For 7 films with (10-10) faces, the table gives electron affinity, minimum direct gap, surface energy relative to the bulk and H2 and ionisation energy as calculated with PBEsol in GPAW 26.7.0.

\begin{tabular}{lrrrrrr}
\hline
crystal & crystal structure & film & electron affinity (eV) & minimum direct gap (eV) & surface energy against bulk and H2 (J/m²) & ionisation energy (eV) \\
\hline
Sn(10-10) & P6\_3/mmc & 11.9 Å, H-capped & 4.2 & 0.3 & 0.411 & 4.4 \\
Ge3Sn(10-10) & P-3m1 & 7.2 Å, H-capped & 3.8 & 0.6 & 0.329 & 4.4 \\
SiGe(10-10) & P6\_3mc & 10.2 Å, H-capped & 3.8 & 0.7 & 0.239 & 4.4 \\
Ge(10-10) & R-3 & 9.3 Å, H-capped & 4.1 & 0.8 & 0.417 & 4.4 \\
Si(10-10) & P6\_3/mmc & 6.6 Å, H-capped & 3.7 & 1.0 & 0.181 & 4.6 \\
SnC(10-10) & P6\_3mc & 12.3 Å, H-capped & 2.9 & 1.5 & -0.168 & 4.4 \\
SiC(10-10) & wurtzite & 10.7 Å, H-capped & 2.4 & 2.9 & -0.002 & 4.9 \\
\hline
\end{tabular}

Of all entries, Sn(10-10) has the largest electron affinity (4.2 eV) and SiC(10-10) the smallest (2.4 eV). A larger electron affinity tends to go with a higher surface energy relative to the bulk and H2. One exception is Sn(10-10). Its electron affinity is larger than that of Ge(10-10), 4.2 eV against 4.1 eV, but its surface energy relative to the bulk and H2 is lower, 0.411 J/m² against 0.417 J/m².